The density and volume per atom in this table belong to 7 crystals that contain arsenic and result from calculations with HSE12s in the unnamed plane-wave code. Note the difference in origin: the calculations give the other values, while the formula gives the mean atomic mass.

```json
[
  {"crystal": "SrPdAs", "structure": "P6_3/mmc", "mean atomic mass (u)": 89.65, "density (g/cm³)": 6.288, "volume per atom (Å³)": 23.7},
  {"crystal": "SrPtAs", "structure": "P6_3/mmc", "mean atomic mass (u)": 119.21, "density (g/cm³)": 8.393, "volume per atom (Å³)": 23.6},
  {"crystal": "SrIrAs", "structure": "P6_3/mmc", "mean atomic mass (u)": 118.25, "density (g/cm³)": 8.492, "volume per atom (Å³)": 23.1},
  {"crystal": "SrRhAs", "structure": "P6_3/mmc", "mean atomic mass (u)": 88.48, "density (g/cm³)": 6.387, "volume per atom (Å³)": 23.0},
  {"crystal": "Ca4As2O", "structure": "I4/mmm", "mean atomic mass (u)": 46.59, "density (g/cm³)": 3.415, "volume per atom (Å³)": 22.7},
  {"crystal": "Cu3AsSe3S", "structure": "R3m", "mean atomic mass (u)": 66.82, "density (g/cm³)": 5.311, "volume per atom (Å³)": 20.9},
  {"crystal": "NbMoAs4", "structure": "P2/m", "mean atomic mass (u)": 81.42, "density (g/cm³)": 7.909, "volume per atom (Å³)": 17.1}
]
```

Of all entries, SrPdAs shows the largest volume per atom (23.7 Å³) and NbMoAs4 the smallest (17.1 Å³). As the volume per atom rises, the mean atomic mass tends to rise too. Ca4As2O and NbMoAs4 go against the tendency. The volume per atom of Ca4As2O is larger (22.7 Å³, compared with 17.1 Å³), and still its mean atomic mass is lower: 46.59 u compared with 81.42 u. The 4 crystals that contain strontium have a mean volume per atom of 23.4 Å³. The others average 20.2 Å³.